This table covers 15 point defects in crystals that contain niobium. The columns give defect formation energy and maximum shift of a host atom, calculated with PBE+D3(BJ) using GPAW.

| crystal | crystal structure | defect | defect formation energy (eV) | max. shift of a host atom (Å) |
|---|---|---|---|---|
| NbW3Se3S5 | Cm | Se-on-S antisite (site 2 of 5), cell of 24 atoms | 0.6 | 0.045 |
| Nb3Cl8 | P-3m1 | Cl vacancy (site 4 of 4), cell of 43 atoms | 4.2 | 0.110 |
| NbSeS | P-6m2 | S vacancy, cell of 23 atoms | 2.8 | 0.441 |
| NbS2 | P6_3/mmc | S interstitial, cell of 25 atoms | 1.2 | 2.464 |
| NbWS4 | P-6m2 | Nb-on-W antisite, cell of 24 atoms | -0.7 | 0.030 |
| Nb2TeSe3 | P3m1 | Se vacancy (site 1 of 3), +1% biaxial strain in the (0001) plane, cell of 23 atoms | 2.7 | 0.476 |
| TaNbTe4 | P-6m2 | Te vacancy (next to 3 Nb), cell of 23 atoms | 2.4 | 0.443 |
| NbW3S8 | P-6m2 | S vacancy (site 3 of 4), cell of 35 atoms | 3.6 | 0.032 |
| NbSe2 | P6_3/mmc | H interstitial, cell of 25 atoms | -0.7 | 0.062 |
| NbMoS4 | P-3m1 | S-on-Mo antisite, cell of 36 atoms | 5.9 | 0.164 |
| NbWSe3S | P3m1 | W interstitial, cell of 25 atoms | 1.8 | 0.163 |
| TaNbW2Se8 | P-6m2 | W vacancy, cell of 35 atoms | 4.9 | 0.064 |
| NbWSeS3 | P3m1 | Nb-on-Se antisite, +2% biaxial strain in the (0001) plane, cell of 24 atoms | 2.6 | 0.164 |
| Nb2SeS3 | P3m1 | Se vacancy, cell of 23 atoms | 2.2 | 0.379 |
| NbWSe2S2 | P-6m2 | Nb vacancy, cell of 23 atoms | 4.0 | 0.054 |

Knowing the maximum shift of a host atom of a crystal here says little about its defect formation energy. The maximum shift of a host atom hardly separates the S-on-Mo antisite in NbMoS4 (0.164 Å) from the W interstitial in NbWSe3S (0.163 Å). The defect formation energy does, at 5.9 eV and 1.8 eV.